Mean nearest-neighbour distance, formation energy and density of crystals that contain sulfur

We report here the mean nearest-neighbour distance, formation energy and density of 20 crystals that contain sulfur, each calculated with PBE in VASP. Slightly larger volumes than measured are usual for PBE, and the densities are accordingly slightly too low. Whether each of these crystals can actually be made is not established by such calculations. Some are known only on paper.

```
crystal     structure  mean nearest-neighbour distance (Å)  formation energy (eV/atom)  density (g/cm³)
NiS3             Pmmm                                 2.42                        0.18            4.412
CuGe3Se3S         R3m                                 2.64                       -0.16            5.578
CuPb2S3           P-6                                 2.42                       -0.16            5.368
AlTlSeS        P4/mmm                                 2.80                       -0.24            6.131
Sn5Te3SeS        I4mm                                 2.94                       -0.31            5.865
Cd6Se5S          P2/m                                 2.81                       -0.47            6.548
RbCd2AsS        I-4m2                                 2.70                       -0.48            4.174
ZrNbGe2S8        Immm                                 2.42                       -0.58            3.824
Rb2K2SeS4        Cmm2                                 2.80                       -0.67            2.514
Mg2HgSn2S5     I4/mmm                                 2.64                       -0.69            4.940
Zn3SeS2          P3m1                                 2.38                       -0.76            4.409
Y2PTe2S         P-3m1                                 2.81                       -0.85            5.575
MgZn3SeS3        Amm2                                 2.38                       -0.93            3.777
Mg6Te3SeS2      P-62m                                 2.78                       -1.01            4.083
Mg3HgS4            Cm                                 2.48                       -1.09            3.479
Zr2TiSnS8        C2/c                                 2.51                       -1.13            3.601
Ta3Nb3S4O4         Pm                                 2.24                       -1.41            7.125
YAgSO           I-4m2                                 2.49                       -1.54            5.550
ZrS         NiAs type                                 2.64                       -1.59            5.777
La2TeSO2         Aem2                                 2.44                       -2.53            5.997
```

- The formation energy ranges from -2.53 eV/atom for La2TeSO2 to 0.18 eV/atom for NiS3.
- The formation energy and the mean nearest-neighbour distance do not appear to be related in any systematic way here.
- The 3 crystals that contain oxygen have a mean formation energy of -1.83 eV/atom, compared with -0.64 eV/atom for the rest.